## Computed minimum optical phonon frequency and elastic constant C11 of crystals of space group P-6m2 that contain sulfur

Calculated here with PBEsol in the unnamed plane-wave code: minimum optical phonon frequency and elastic constant C11 of 7 crystals of space group P-6m2 that contain sulfur, one row per crystal.

```
crystal    min. optical phonon at Γ (cm⁻¹)  C11 (GPa)
AlGaIn2S6                           -118.8     116.91
Na2LiCuS2                             88.0     117.03
VTl2CS                                34.7     125.43
Cu2SeS                                88.4     146.21
Ni2SeS                                93.8     191.89
Co2SeS                                89.9     238.98
Nb4Se3S                               91.2     242.12
```

There is a general tendency for a higher elastic constant C11 to come with a higher minimum optical phonon frequency. Compared with Na2LiCuS2, VTl2CS has a higher elastic constant C11, 125.43 GPa against 117.03 GPa, and nevertheless a lower minimum optical phonon frequency, 34.7 cm⁻¹ against 88.0 cm⁻¹. Looking down the minimum optical phonon frequency column, the values run from -118.8 cm⁻¹ for AlGaIn2S6 to 93.8 cm⁻¹ for Ni2SeS.

In this table, a minus sign on a phonon frequency means that the frequency is imaginary, and with such a mode the structure cannot be stable in its present form.